Results for tellurium vacancies: outward shift of the neighbours and maximum shift of a host atom

The table lists the outward shift of the neighbours and maximum shift of a host atom of 15 tellurium vacancies, calculated with MACE-MPA-0+D3(BJ) in MACE.

| crystal | crystal structure | defect | mean outward shift of neighbours (Å) | max. shift of a host atom (Å) |
|---|---|---|---|---|
| Te | C2 | Te vacancy (site 1 of 2), −2% biaxial strain in the (11-20) plane, cell of 23 atoms | −0.087 | 0.2 |
| Mg2TeS | P3m1 | Te vacancy (site 1 of 2), cell of 31 atoms | −0.018 | 1.4 |
| Cd5Te2SeS2 | R3m | Te vacancy (site 1 of 2), cell of 29 atoms | −0.465 | 0.7 |
| MgZn5Te6 | Cm | Te vacancy (site 4 of 6), cell of 23 atoms | −0.025 | 0.9 |
| Mg2ZnTe2S | P3m1 | Te vacancy (next to 4 Mg), cell of 23 atoms | −0.439 | 0.7 |
| Bi5SbTe5Se | P3m1 | Te vacancy (site 1 of 5), cell of 35 atoms | −0.035 | 0.1 |
| WMo3Te2Se3S3 | Pm | Te vacancy (next to 1 Mo and 2 W), cell of 23 atoms | −0.133 | 0.2 |
| Ga8Te2Se3S3 | P1 | Te vacancy (site 2 of 2), cell of 31 atoms | −0.487 | 0.5 |
| Zn2TeS | R3m | Te vacancy, cell of 27 atoms | −0.415 | 0.8 |
| CdCu2GeTe4 | C2 | Te vacancy (site 1 of 2), +0.75% biaxial strain in the (110) plane, cell of 31 atoms | 0.351 | 0.8 |
| Sb2Te3 | Pnma | Te vacancy (site 3 of 3), cell of 39 atoms | 0.010 | 0.2 |
| InSbTe2Se | R3m | Te vacancy (site 2 of 4), cell of 29 atoms | 0.149 | 0.2 |
| Mg2ZnCdTe4 | Pm | Te vacancy (next to 1 Cd, 1 Mg and 2 Zn), cell of 31 atoms | −0.054 | 1.4 |
| ZnCdTe2 | R3m | Te vacancy (next to 1 Cd and 3 Zn), cell of 27 atoms | −0.052 | 1.5 |
| Cd2TeSe | R3m | Te vacancy (site 2 of 2), cell of 31 atoms | −0.193 | 1.2 |

No clear relation between outward shift of the neighbours and maximum shift of a host atom is apparent in this table. The maximum shift of a host atom ranges from 0.1 Å for the Te vacancy in Bi5SbTe5Se to 1.5 Å for the Te vacancy in ZnCdTe2.